## Computed effective electron mass and band gap for crystals that contain boron

For 11 crystals that contain boron I ran GLLB-SC calculations in GPAW to get the effective electron mass and band gap. The values are in the table. The structures are not relaxed at this level. I took them from an r2SCAN+rVV10 relaxation done beforehand. The mean atomic mass is fixed by the formula, so it is not part of the calculated results.

| crystal | structure | electron mass (mₑ) | band gap (eV) | mean atomic mass (u) |
|---|---|---|---|---|
| B2Te3 | R-3c | 0.24 | 0.798 | 80.88 |
| B2Se3 | R-3c | 0.39 | 1.902 | 51.71 |
| Ga5BN6 | P-62m | 0.27 | 3.409 | 36.96 |
| Ga2BN3 | Amm2 | 0.39 | 4.161 | 32.05 |
| GaBN2 | P-62m | 0.51 | 4.875 | 27.14 |
| GaB2N3 | Amm2 | 0.64 | 5.990 | 22.23 |
| Al3B4N7 | Cm | 0.48 | 5.354 | 15.87 |
| AlB2N3 | Cm | 1.08 | 4.391 | 15.10 |
| B2O3 | R-3c | 0.84 | 8.804 | 13.92 |
| BN | P-6m2 | 0.82 | 7.252 | 12.41 |
| BN | P6_3/mmc | 0.67 | 6.365 | 12.41 |

The effective electron mass runs from 0.24 mₑ for B2Te3 up to 1.08 mₑ for AlB2N3. I see a tendency for the mean atomic mass to be lower where the effective electron mass is larger. One exception is AlB2N3: its effective electron mass is larger than that of BN (P6_3/mmc) (1.08 mₑ against 0.67 mₑ), yet its mean atomic mass is higher (15.10 u against 12.41 u).